The table below gives the work function, surface energy and mean nearest-neighbour distance of 8 films that contain tin, as calculated with LDA in Quantum ESPRESSO.

```
crystal         crystal structure    film  work function (eV)  surface energy (J/m²)  mean nearest-neighbour distance (Å)
Ag2PdSn(100)                 Pmmn   4.6 Å                 4.7                  1.056                                 2.68
SnPb4Se5(100)              I4/mmm   6.4 Å                 4.3                  0.642                                 2.83
YSn3(111)              Cu3Au type  13.3 Å                 4.0                  0.587                                 3.11
CuSn(10-10)             NiAs type   3.5 Å                 4.5                  0.910                                 2.50
AuSn4(110)                   Ccce  11.4 Å                 4.4                  0.637                                 2.77
Sn2AsI(11-20)                R-3m   8.5 Å                 4.5                  0.440                                 2.83
AgAu2Sn(11-20)              P-6m2   6.2 Å                 4.7                  0.896                                 2.71
RhSn(001)                   P2_13   5.1 Å                 4.7                  1.271                                 2.60
```

Where the surface energy is higher, the mean nearest-neighbour distance is mostly smaller. This does not hold for Ag2PdSn(100) and CuSn(10-10). The surface energy of Ag2PdSn(100) is higher (1.056 J/m² against 0.910 J/m²), but its mean nearest-neighbour distance is larger, at 2.68 Å against 2.50 Å. The mean nearest-neighbour distance ranges from 2.50 Å for CuSn(10-10) to 3.11 Å for YSn3(111).